## Computed mean nearest-neighbour distance and surface energy, films that contain yttrium

Calculations with MACE-MPA-0+D3(BJ) in MACE gave the mean nearest-neighbour distance and surface energy shown below for 13 films that contain yttrium.

| crystal | crystal structure | film | mean nearest-neighbour distance (Å) | surface energy (J/m²) |
|---|---|---|---|---|
| Y2Si2O7(110) | C2/m | 10.8 Å | 1.74 | 1.2 |
| YScAl2N4(11-20) | R-3m | 6.2 Å | 1.94 | 2.2 |
| YTaO4(001) | P2_1 | 16.1 Å | 2.04 | 2.1 |
| YAuO2(10-10) | P6_3/mmc | 9.2 Å | 2.08 | 1.0 |
| Ba2YTaO6(110) | Fm-3m | 6.0 Å | 2.13 | 1.5 |
| YSc2In3N6(100) | C2/m | 9.8 Å | 2.18 | 2.4 |
| YScInN3(11-20) | P3m1 | 8.3 Å | 2.20 | 2.3 |
| Y2Sc2InN5(110) | I4mm | 9.4 Å | 2.22 | 1.4 |
| YN(001) | rock salt | 4.9 Å | 2.24 | 1.3 |
| YSc2N3(010) | Immm | 6.9 Å | 2.26 | 1.7 |
| Y2O3(0001) | P-3m1 | 11.6 Å | 2.28 | 1.1 |
| YNiBi(110) | half-Heusler | 13.5 Å | 2.74 | 1.4 |
| YPtBi(110) | half-Heusler | 4.8 Å | 2.77 | 1.3 |

YPtBi(110) has the largest mean nearest-neighbour distance in the table, 2.77 Å, and Y2Si2O7(110) the smallest, 1.74 Å. For these crystals, the surface energy is not a useful indicator of the mean nearest-neighbour distance.